Crystals that contain sodium: calculated band gaps

The band gaps in this table belong to 14 crystals that contain sodium and result from calculations with r2SCAN+D4 in VASP. A separate PBEsol relaxation fixed the crystal structures before this step. Note the difference in origin: the calculations give the other values, while the formula gives the mean atomic mass.

| crystal | band gap (eV) | mean atomic mass (u) |
|---|---|---|
| Na4LiF5 (R-3m) | 7.4 | 19 |
| NaClO4 (P4_2/nmc) | 5.8 | 20 |
| Na2SiO3 (Cmc2_1) | 4.6 | 20 |
| Na6LiAuS4 (C2/m) | 3.0 | 39 |
| Na6LiAgS4 (C2/m) | 2.9 | 32 |
| Na3SbS3 (R3c) | 2.8 | 41 |
| NaLiS2 (P6_3/mmc) | 1.7 | 24 |
| NaCu3O2 (R-3m) | 1.5 | 41 |
| NaLiSe2 (P6_3/mmc) | 0.7 | 47 |
| NaLi2S3 (Amm2) | 0.6 | 22 |
| NaLi2Te3 (P-62m) | 0.0 | 70 |
| NaAuH2O2 (Pm) | 0.0 | 42 |
| NaHg (Cmcm) | 0.0 | 112 |
| NaAgH2O2 (Pm) | 0.0 | 27 |

The mean atomic mass and the band gap mostly move in opposite directions: where the mean atomic mass is higher, the band gap is usually smaller. Na6LiAuS4 and NaLi2S3 go against the tendency. The mean atomic mass of Na6LiAuS4 is higher (39 u, compared with 22 u), and still its band gap is larger: 3.0 eV compared with 0.6 eV.